### Calculated transverse speed of sound, elastic constant C11, maximum zone-centre phonon frequency without LO shift and Young's modulus of crystals that contain sodium

The table lists the transverse speed of sound, elastic constant C11, maximum zone-centre phonon frequency without LO shift and Young's modulus of 12 crystals that contain sodium. All values were calculated with SevenNet-0 in SevenNet 0.13.0.

| crystal | transverse speed of sound (km/s) | C11 (GPa) | max. phonon at Γ, no LO shift (cm⁻¹) | Young's modulus (GPa) |
|---|---|---|---|---|
| Na2Zn (I4/mcm) | 1.85 | 25.6 | 172.1 | 20.83 |
| Na6BiSb (P-6m2) | 1.39 | 25.7 | 153.5 | 16.34 |
| NaMg4Sc (F-43m) | 2.76 | 53.1 | 274.8 | 36.40 |
| NaCuHg (P-6m2) | 1.17 | 57.7 | 142.0 | 26.55 |
| NaAuHg (P-6m2) | 1.08 | 75.2 | 124.6 | 30.94 |
| NaFeSn (P6_3/mmc) | 1.90 | 89.5 | 260.7 | 50.97 |
| Na2GaCoO4 (P-3m1) | 2.94 | 159.8 | 517.3 | 105.05 |
| NaFe4BiO8 (R3m) | 2.20 | 169.3 | 636.8 | 73.49 |
| NaMgPt4 (P-6) | 1.47 | 189.8 | 263.4 | 85.41 |
| NaLaZr2O6 (P4/mmm) | 3.70 | 286.3 | 750.7 | 182.59 |
| BaNaTa2O6 (P4/mmm) | 3.38 | 290.9 | 659.4 | 225.36 |
| NaLaTi2O6 (P4/mmm) | 4.13 | 302.1 | 724.5 | 215.83 |

As a rule, a higher transverse speed of sound goes with a higher maximum zone-centre phonon frequency without LO shift in this table. Na2Zn and NaMgPt4 form an exception. Na2Zn has the higher transverse speed of sound of the two, with 1.85 km/s against 1.47 km/s. Its maximum zone-centre phonon frequency without LO shift, however, is lower, with 172.1 cm⁻¹ against 263.4 cm⁻¹.